Mean nearest-neighbour distance and band gap of crystals that contain oxygen

For 15 crystals that contain oxygen, the table gives mean nearest-neighbour distance and band gap as calculated with PBE in VASP.

| crystal | mean nearest-neighbour distance (Å) | band gap (eV) |
|---|---|---|
| RbNa3O12 (I-42m) | 1.69 | 0.00 |
| CrW2O9 (Cmmm) | 1.87 | 0.00 |
| TaNbAl2O8 (P2) | 1.91 | 3.26 |
| CaSiO3 (cubic perovskite) | 1.95 | 3.45 |
| Rb3Cr2AgO8 (P-3m1) | 1.99 | 2.45 |
| LiInO (C2/m) | 2.03 | 0.00 |
| KAg2AsO4 (I-42m) | 2.05 | 0.18 |
| AgSbO3 (R-3c) | 2.10 | 0.00 |
| SrCaFePbO6 (F-43m) | 2.12 | 0.00 |
| TiO (rock salt) | 2.14 | 0.00 |
| AlTlO2 (Fd-3m) | 2.15 | 2.19 |
| KPd2O3 (R-3m) | 2.16 | 0.30 |
| GdScO3 (Pmm2) | 2.16 | 1.53 |
| Ba3ZrTiSnO9 (Amm2) | 2.21 | 2.56 |
| La2YScO6 (P-3m1) | 2.31 | 1.97 |

Comparing the band gap with the mean nearest-neighbour distance row by row gives no clear pattern. With 2.31 Å, La2YScO6 has the largest mean nearest-neighbour distance in the table, while RbNa3O12 has the smallest, 1.69 Å. Compared with measurement, band gaps from PBE are usually too small. These calculations say nothing about whether each crystal can be made, and a few exist only on paper.